Formation energy and volume per atom across crystals that contain tungsten

I ran PBEsol calculations in VASP for 8 crystals that contain tungsten. The table gives their formation energy and volume per atom. The mean atomic mass is not a result of the calculations. It follows from the formula.

| crystal | structure | formation energy (eV/atom) | mean atomic mass (u) | volume per atom (Å³) |
|---|---|---|---|---|
| NbAl6W2 | C222 | −0.049 | 69.2 | 15.57 |
| CaMg14W | P-6m2 | 0.180 | 35.3 | 22.20 |
| WSnTe8 | P422 | 0.053 | 132.3 | 32.51 |
| Nb2WMo2 | C2/m | −0.077 | 112.3 | 16.17 |
| W7Mo | P-4m2 | 0.090 | 172.9 | 15.92 |
| CrW2O9 | Cmmm | −1.877 | 47.0 | 14.28 |
| NaLiW2O4 | C2/m | −1.786 | 57.7 | 9.96 |
| WSeO6 | P4mm | −1.150 | 44.9 | 12.99 |

The volume per atom ranges from 9.96 Å³ for NaLiW2O4 to 32.51 Å³ for WSnTe8. Crystals with a larger volume per atom mostly have a higher formation energy as well. It is a tendency, not a strict rule. WSnTe8 is one case that doesn't fit. Its volume per atom of 32.51 Å³ is larger than the 22.20 Å³ of CaMg14W. Its formation energy of 0.053 eV/atom is lower than the 0.180 eV/atom of CaMg14W. Averaged over the 3 crystals that contain oxygen, the volume per atom is 12.41 Å³. For the rest it is 20.47 Å³.